For this table we took 16 crystals of space group P4_2/mmc and ran PET-OMAD-S calculations in UPET to get their mean nearest-neighbour distance, minimum optical phonon frequency, density and maximum zone-centre phonon frequency without LO shift.

| crystal | mean nearest-neighbour distance (Å) | min. optical phonon at Γ (cm⁻¹) | density (g/cm³) | max. phonon at Γ, no LO shift (cm⁻¹) |
|---|---|---|---|---|
| MoH | 1.822 | 45 | 8.662 | 1597.41 |
| ZrH | 2.025 | 145 | 6.027 | 1347.64 |
| NiO | 1.859 | 224 | 6.514 | 668.81 |
| LiO | 1.896 | −852 | 1.800 | 627.19 |
| AgO | 2.115 | 114 | 7.232 | 484.17 |
| PtS | 2.306 | 106 | 10.309 | 461.42 |
| PdS | 2.309 | 120 | 6.267 | 412.34 |
| NaO | 2.111 | −757 | 2.006 | 409.30 |
| CuS | 2.259 | 117 | 4.610 | 345.51 |
| Ti2AlW | 2.501 | 110 | 8.161 | 321.76 |
| NiSe | 2.290 | 133 | 6.397 | 319.19 |
| Ta2AlW | 2.613 | 86 | 14.525 | 317.06 |
| SrAgAs | 2.645 | −85 | 4.862 | 314.53 |
| AgGeAs | 2.548 | −62 | 6.435 | 283.73 |
| AgSnAs | 2.623 | −50 | 6.598 | 267.26 |
| CuSe | 2.380 | 100 | 5.873 | 244.07 |

Between minimum optical phonon frequency and density we found no clear relation in this table. The highest density in the table belonged to Ta2AlW (14.525 g/cm³), and the lowest density belonged to LiO (1.800 g/cm³). We grouped together the 4 crystals that contain oxygen. Their density averaged 4.388 g/cm³, while the other crystals averaged 7.394 g/cm³. When we listed the phonon frequencies, we gave imaginary ones a minus sign. So a negative value in that table meant the structure was not stable in this form.